### Calculated volume per atom and density of states near the Fermi level of crystals of space group I4/mmm

The table lists 9 crystals of space group I4/mmm with their volume per atom and density of states near the Fermi level. All values were calculated with PBE in Quantum ESPRESSO.

| crystal | volume per atom (Å³) | DOS within 0.2 eV of the Fermi level (states/eV per atom) |
|---|---|---|
| Pd5B | 14.334 | 0.719 |
| YNi2Ge2 | 16.264 | 0.676 |
| Cu3Br4F2 | 23.421 | 0.664 |
| Nb2VCN2 | 10.476 | 0.569 |
| Al2CoNi2 | 11.629 | 0.520 |
| Mg2Bi | 25.944 | 0.444 |
| SrSi2 | 28.478 | 0.429 |
| ZrTi2N3 | 10.602 | 0.397 |
| Ag5Pd3 | 16.766 | 0.351 |

The data give no clear trend between the volume per atom and the density of states near the Fermi level.